### Results for crystals of space group Amm2 that contain phosphorus: Poisson's ratio, volume per atom, Young's modulus and transverse speed of sound

Below are the Poisson's ratio, volume per atom, Young's modulus and transverse speed of sound of 17 crystals of space group Amm2 that contain phosphorus. All values come from MACE-MPA-0 calculations run in MACE.

```
crystal	Poisson's ratio	volume per atom (Å³)	Young's modulus (GPa)	transverse speed of sound (km/s)
BaNa3Sr2P3	0.234	26.59	64	2.80
Ba2Na3SrP3	0.242	27.61	58	2.57
GePN3	0.247	12.23	262	5.16
Ga3BP3N	0.267	16.01	92	2.92
AlGa3Sb2P2	0.280	24.90	83	2.68
Al2Ga2Sb3P	0.283	27.34	70	2.47
Al4SbP3	0.304	22.57	99	3.58
Al4AsP3	0.305	21.27	111	3.97
Ga2In2SbP3	0.306	25.79	72	2.43
GaIn3P4	0.306	25.28	81	2.64
GaIn3SbP3	0.311	27.25	70	2.37
GaIn3Sb3P	0.312	32.26	50	1.91
Sc2ZrRu3P3	0.315	15.21	225	3.50
GaIn3Sb2P2	0.315	29.69	56	2.05
GaIn3As3P	0.317	27.45	64	2.19
ScZr2Ru3P3	0.321	15.30	237	3.46
In4Sb3P	0.322	33.62	47	1.84
```

The volume per atom ranges from 12.23 Å³ for GePN3 to 33.62 Å³ for In4Sb3P. Crystals with a larger volume per atom tend to have a lower Young's modulus, though not without exception. Compare Al2Ga2Sb3P and BaNa3Sr2P3: the volume per atom is 27.34 Å³ for Al2Ga2Sb3P and 26.59 Å³ for BaNa3Sr2P3, so Al2Ga2Sb3P has the larger volume per atom. Its Young's modulus is nevertheless higher, at 70 GPa against 64 GPa. Splitting the table, the 7 crystals that contain indium give a mean volume per atom of 28.76 Å³ and the others a mean of 20.90 Å³.